## Formation energy, maximum zone-centre phonon frequency without LO shift and minimum optical phonon frequency for a set of crystals that contain niobium

The values in the table come from MACE-MPA-0 calculations in MACE 0.3.16 and give the formation energy, maximum zone-centre phonon frequency without LO shift and minimum optical phonon frequency of 11 crystals that contain niobium.

```json
[
  {"crystal": "Zr2NbGeO8", "structure": "P-4m2", "formation energy (eV/atom)": -2.74, "max. phonon at Γ, no LO shift (cm⁻¹)": 657.6, "min. optical phonon at Γ (cm⁻¹)": -66},
  {"crystal": "HfNbGe2O8", "structure": "P-4m2", "formation energy (eV/atom)": -2.32, "max. phonon at Γ, no LO shift (cm⁻¹)": 702.7, "min. optical phonon at Γ (cm⁻¹)": -93},
  {"crystal": "Nb3RuO8", "structure": "Immm", "formation energy (eV/atom)": -2.29, "max. phonon at Γ, no LO shift (cm⁻¹)": 628.7, "min. optical phonon at Γ (cm⁻¹)": 77},
  {"crystal": "ZrNb2Pb3O9", "structure": "Cmm2", "formation energy (eV/atom)": -2.24, "max. phonon at Γ, no LO shift (cm⁻¹)": 570.9, "min. optical phonon at Γ (cm⁻¹)": 14},
  {"crystal": "Ca2NbBiO6", "structure": "P4/mmm", "formation energy (eV/atom)": -2.24, "max. phonon at Γ, no LO shift (cm⁻¹)": 686.8, "min. optical phonon at Γ (cm⁻¹)": -232},
  {"crystal": "ZrHfNbN3", "structure": "P2_1/m", "formation energy (eV/atom)": -1.54, "max. phonon at Γ, no LO shift (cm⁻¹)": 545.8, "min. optical phonon at Γ (cm⁻¹)": 90},
  {"crystal": "TaNb3N4", "structure": "C2", "formation energy (eV/atom)": -0.99, "max. phonon at Γ, no LO shift (cm⁻¹)": 536.7, "min. optical phonon at Γ (cm⁻¹)": 135},
  {"crystal": "NbS", "structure": "NiAs type", "formation energy (eV/atom)": -0.93, "max. phonon at Γ, no LO shift (cm⁻¹)": 381.8, "min. optical phonon at Γ (cm⁻¹)": 126},
  {"crystal": "Nb2CrN3", "structure": "I4/mmm", "formation energy (eV/atom)": -0.75, "max. phonon at Γ, no LO shift (cm⁻¹)": 474.3, "min. optical phonon at Γ (cm⁻¹)": 47},
  {"crystal": "NbW4Mo", "structure": "C2/m", "formation energy (eV/atom)": -0.05, "max. phonon at Γ, no LO shift (cm⁻¹)": 259.9, "min. optical phonon at Γ (cm⁻¹)": 147},
  {"crystal": "NbW4", "structure": "Fmmm", "formation energy (eV/atom)": -0.04, "max. phonon at Γ, no LO shift (cm⁻¹)": 219.9, "min. optical phonon at Γ (cm⁻¹)": 71}
]
```

The formation energy and the maximum zone-centre phonon frequency without LO shift largely run against each other: a higher formation energy usually comes with a lower maximum zone-centre phonon frequency without LO shift. Ca2NbBiO6 and Nb3RuO8 go against this tendency: Ca2NbBiO6 has the higher formation energy (−2.24 eV/atom against −2.29 eV/atom), yet its maximum zone-centre phonon frequency without LO shift is higher (686.8 cm⁻¹ against 628.7 cm⁻¹). Splitting the table, we find a mean maximum zone-centre phonon frequency without LO shift of 649.3 cm⁻¹ for the 5 crystals that contain oxygen and of 403.1 cm⁻¹ for the rest. A negative value in this table stands for an imaginary frequency, and it indicates that the structure does not remain stable in this form. Not every crystal here is known to exist outside of calculations, and this kind of calculation cannot settle whether it can be made.